### Crystals with the rock-salt structure: lattice parameter a and density

This table holds calculated lattice parameter a and density for 7 crystals with the rock-salt structure. The calculations used vdW-DF-cx as implemented in Quantum ESPRESSO. The mean atomic mass is not a calculated result. It follows from the formula.

| crystal | a (Å) | density (g/cm³) | mean atomic mass (u) |
|---|---|---|---|
| HfC | 4.621 | 12.82 | 95.3 |
| NaI | 6.466 | 3.68 | 74.9 |
| SnO | 5.057 | 6.92 | 67.4 |
| CdO | 4.708 | 8.17 | 64.2 |
| GaS | 5.202 | 4.80 | 50.9 |
| GeO | 4.711 | 5.63 | 44.3 |
| CaO | 4.781 | 3.41 | 28.0 |

In most cases, the lattice parameter a is smaller where the density is higher. GaS runs against this: its density is higher than that of CaO (4.80 g/cm³ against 3.41 g/cm³), yet its lattice parameter a is larger (5.202 Å against 4.781 Å). Range of the lattice parameter a: from 4.621 Å for HfC to 6.466 Å for NaI.